### Crystals that contain titanium: elastic constant C12, maximum zone-centre phonon frequency without LO shift and mean nearest-neighbour distance

The table lists the elastic constant C12, maximum zone-centre phonon frequency without LO shift and mean nearest-neighbour distance of 15 crystals that contain titanium. All values were calculated with PET-OMAD-S in UPET.

```
crystal       structure  C12 (GPa)  max. phonon at Γ, no LO shift (cm⁻¹)  mean nearest-neighbour distance (Å)
TiHgPd2         Heusler      171.6                                169.76                                2.748
TiNiSn     half-Heusler       73.2                                251.66                                2.542
TiAlAgRu          F-43m      159.0                                285.06                                2.673
TiCdAs2             R3m       61.8                                302.69                                2.475
HfTi3Ge2           I4mm      122.9                                321.09                                2.664
Ti3Nb2N5         I4/mmm      252.4                                617.82                                2.106
ZrTiC2            P-6m2      118.4                                627.67                                1.986
Ti4HgPbC2         P-6m2       83.4                                630.34                                2.333
ZrTi2CN2         I4/mmm      175.0                                680.67                                2.105
Ti3Nb2CN4           R3m      139.0                                680.81                                2.134
Ti6AlInC2        P4/mmm       74.2                                681.48                                2.252
HfTi2C2N          P-3m1      128.8                                685.16                                2.168
Ti4VC5             R-3m      150.4                                705.75                                2.122
TiSn5N8           F-43m      131.9                                736.82                                2.067
Na2TiMoO6            R3       81.2                                896.72                                1.939
```

Knowing the mean nearest-neighbour distance of a crystal in this table does not help predict its elastic constant C12. In mean nearest-neighbour distance, Ti3Nb2N5 and Ti3Nb2CN4 are almost the same, with 2.106 Å and 2.134 Å. In elastic constant C12, they differ markedly, with 252.4 GPa and 139.0 GPa. 5 crystals in the table contain nitrogen. Their mean elastic constant C12 is 165.4 GPa. The remaining crystals average 109.6 GPa. The elastic constant C12 of Ti3Nb2N5 is the highest in this set, at 252.4 GPa. At the other end, TiCdAs2 has an elastic constant C12 of 61.8 GPa.